# Results for crystals of space group P3: volume per atom and Debye temperature

The table lists the volume per atom and Debye temperature of 8 crystals of space group P3, calculated with PBEsol in the unnamed plane-wave code. The mean atomic mass comes from the chemical formula, not from the calculations.

<table>
<tr><th>crystal</th><th>mean atomic mass (u)</th><th>volume per atom (Å³)</th><th>elastic Debye temperature (K)</th></tr>
<tr><td>MgBe4CdTe6</td><td>78</td><td>25.6</td><td>249.6</td></tr>
<tr><td>AlGaI6O18</td><td>44</td><td>14.0</td><td>280.4</td></tr>
<tr><td>Ca3Ag3AsP2</td><td>65</td><td>19.6</td><td>354.5</td></tr>
<tr><td>Si6GeSn3C2</td><td>52</td><td>19.1</td><td>448.5</td></tr>
<tr><td>Sc3Al3GaIn4BN12</td><td>38</td><td>12.5</td><td>523.4</td></tr>
<tr><td>Sc3Al3Ga2In3BN12</td><td>37</td><td>12.2</td><td>535.2</td></tr>
<tr><td>Al2Ga3InAsN5</td><td>44</td><td>13.1</td><td>538.4</td></tr>
<tr><td>Sc3Al3Ga3In2BN12</td><td>35</td><td>11.8</td><td>560.0</td></tr>
</table>

Where the volume per atom is larger, the Debye temperature is usually lower. Compare Ca3Ag3AsP2 with AlGaI6O18: the volume per atom is 19.6 Å³ against 14.0 Å³, while the Debye temperature is 354.5 K against 280.4 K, so Ca3Ag3AsP2 has the higher Debye temperature despite the larger volume per atom.